# Transverse speed of sound, elastic constant C13 and elastic constant C12 computed for a set of crystals of space group I4/mmm

Below are calculated transverse speed of sound, elastic constant C13 and elastic constant C12 for 11 crystals of space group I4/mmm. The method throughout is PBE, and the code is VASP 6.6.1.

```
crystal,transverse speed of sound (km/s),C13 (GPa),C12 (GPa)
CsRb3H2Br2,1.498,4,4.6
Cs2CdCl4,1.444,11,7.2
Sr4P2O,2.967,25,16.6
Sr4Bi2O,2.088,21,19.3
Ti2Zn,2.963,107,50.3
Hf2Zn,2.178,95,60.8
Zr2Zn,2.289,90,70.2
YSc2N3,5.316,92,76.5
Ni2RuSi6,3.006,143,97.5
TiMo2,3.222,120,98.2
TiH2,2.373,118,106.0
```

On the whole, the elastic constant C12 goes up as the elastic constant C13 goes up. Expect some exceptions. For Ti2Zn and Zr2Zn the rule breaks down. The elastic constant C13 is 107 GPa for Ti2Zn and 90 GPa for Zr2Zn, while the elastic constant C12 is 50.3 GPa for Ti2Zn and 70.2 GPa for Zr2Zn, so the elastic constant C12 of Ti2Zn is lower. We see the same kind of break with Ni2RuSi6 and TiH2 too. For elastic constant C13, Ni2RuSi6 has 143 GPa and TiH2 has 118 GPa, so the elastic constant C13 of Ni2RuSi6 is higher. For elastic constant C12, however, Ni2RuSi6 has 97.5 GPa and TiH2 has 106.0 GPa, which means the elastic constant C12 of Ni2RuSi6 is lower. The mean elastic constant C12 is 84.8 GPa among the 3 crystals that contain titanium and 44.1 GPa among the rest. Look at Ti2Zn 50.3 GPa, Zr2Zn 70.2 GPa, Hf2Zn 60.8 GPa. One element moves down its group each time, yet the elastic constant C12 changes direction along the way. No crystal in the table has an elastic constant C12 above that of TiH2 (106.0 GPa) or below that of CsRb3H2Br2 (4.6 GPa).